# Table of formation energy and volume per atom: crystals of space group P-6m2 that contain beryllium

Listed here are the formation energy and volume per atom of 11 crystals of space group P-6m2 that contain beryllium, as obtained from PBEsol calculations run in VASP.

| crystal | formation energy (eV/atom) | volume per atom (Å³) |
|---|---|---|
| TaVBe2P2 | -0.2659 | 11.5 |
| Ce2BeAs2Te | -0.6085 | 30.7 |
| La2Be3P4 | -0.6373 | 21.7 |
| ZnBeS2 | -0.6448 | 17.5 |
| HfBe7 | 0.2800 | 10.5 |
| MgBe7 | 0.2555 | 9.6 |
| La2Be3As4 | -0.5432 | 23.6 |
| TaVBe2C2 | -0.2424 | 8.5 |
| K2Be2AsP | -0.3945 | 21.3 |
| La2Be3Sb4 | -0.2426 | 28.6 |
| La2BeAs2Te | -0.8281 | 32.8 |

The highest formation energy in the table belongs to HfBe7, at 0.2800 eV/atom. The lowest belongs to La2BeAs2Te, at -0.8281 eV/atom. As a rule, the volume per atom is smaller where the formation energy is higher, though the rule is not strict. The tendency does not hold for La2Be3Sb4 and ZnBeS2. With -0.2426 eV/atom against -0.6448 eV/atom, La2Be3Sb4 has the higher formation energy, but with 28.6 Å³ against 17.5 Å³, its volume per atom is larger. Another such case is HfBe7 compared with TaVBe2C2. The formation energy of HfBe7, 0.2800 eV/atom, is higher than the -0.2424 eV/atom found for TaVBe2C2, yet the volume per atom of HfBe7 (10.5 Å³) is larger than that of TaVBe2C2 (8.5 Å³). The formation energy rises throughout the series La2Be3P4 -0.6373 eV/atom, La2Be3As4 -0.5432 eV/atom, La2Be3Sb4 -0.2426 eV/atom, in which one element is taken from one row further down the same group each time. Averaged over the 4 crystals that contain arsenic, the formation energy is -0.5936 eV/atom. The remaining crystals give a mean of -0.2139 eV/atom. With a formation energy of -0.2424 eV/atom for TaVBe2C2 and -0.2426 eV/atom for La2Be3Sb4, the two are almost equal in formation energy. Their volume per atom, however, differs clearly: 8.5 Å³ against 28.6 Å³.